### Crystals of space group C2/c: maximum lasting d-shell moment and maximum instantaneous d-shell moment

The maximum lasting d-shell moment and maximum instantaneous d-shell moment given here for 7 crystals of space group C2/c are computed values. They come from PBEsol+DMFT calculations carried out with w2dynamics 1.1.5 on the bands of Quantum ESPRESSO 7.5. Before these calculations, all structures had been relaxed with r2SCAN. The calculations assume a paramagnet at 600 K. The mean atomic mass is derived from the formula of each crystal. It is not an output of the calculations.

```
crystal	max. lasting moment of a d shell (μB)	mean atomic mass (u)	max. instantaneous moment of a d shell (μB)
Mn5Ge2	3.3	60	3.5
Mn5B2	2.2	42	2.9
V2S5	2.0	37	2.4
Mn5C2	0.7	43	2.1
Nb2S5	0.1	49	1.6
Ga2Co3GeSn	0.3	73	1.4
SrCuPbO3	0.1	68	0.7
```

There is a tendency for maximum instantaneous d-shell moment and maximum lasting d-shell moment to move in the same direction. Crystals with a larger maximum instantaneous d-shell moment mostly show a larger maximum lasting d-shell moment. Compare Nb2S5 with Ga2Co3GeSn. The maximum instantaneous d-shell moment is 1.6 μB for Nb2S5 and 1.4 μB for Ga2Co3GeSn. The maximum lasting d-shell moment, however, is 0.1 μB for Nb2S5 and 0.3 μB for Ga2Co3GeSn, so that of Nb2S5 is smaller. Splitting the table helps here. The 3 crystals that contain manganese average 2.1 μB in maximum lasting d-shell moment, and the rest average 0.6 μB.